This table holds calculated density, band gap and volume per atom for 12 crystals that contain oxygen. The method was HISS+SOC, and the program was the unnamed code.

| crystal | density (g/cm³) | band gap (eV) | volume per atom (Å³) |
|---|---|---|---|
| CoPdO2 (R-3m) | 8.14 | 0.0 | 10.07 |
| SiSn3O8 (Cmmm) | 6.67 | 4.8 | 10.63 |
| MgAs2O6 (C2/m) | 4.05 | 6.0 | 12.31 |
| Ba2IrO4 (I4/mmm) | 8.32 | 0.0 | 15.13 |
| GeSn3O8 (Cmmm) | 6.97 | 4.4 | 11.05 |
| PdIrO2 (R-3m) | 11.07 | 0.0 | 12.40 |
| HfSn3O8 (Cmmm) | 7.67 | 5.1 | 11.96 |
| MgTa2O6 (C2/m) | 7.28 | 7.0 | 12.22 |
| MgNb2O6 (C2/m) | 4.63 | 6.5 | 12.20 |
| BeO (wurtzite) | 3.07 | 11.0 | 6.76 |
| PdRuO2 (R-3m) | 8.52 | 0.0 | 11.67 |
| SrO (rock salt) | 5.08 | 5.5 | 16.93 |

Split by whether they contain palladium, the crystals give mean band gaps of 0.0 eV for the 3 that do and 5.6 eV for the others. Crystals with a higher density mostly have a smaller band gap.

MgTa2O6 and SrO go against this tendency. The density of MgTa2O6 is 7.28 g/cm³ and that of SrO is 5.08 g/cm³, but the band gap of MgTa2O6, 7.0 eV, is larger than that of SrO, 5.5 eV. The tendency likewise fails for HfSn3O8 against GeSn3O8: a higher density (7.67 g/cm³ against 6.97 g/cm³) goes with a larger band gap (5.1 eV against 4.4 eV).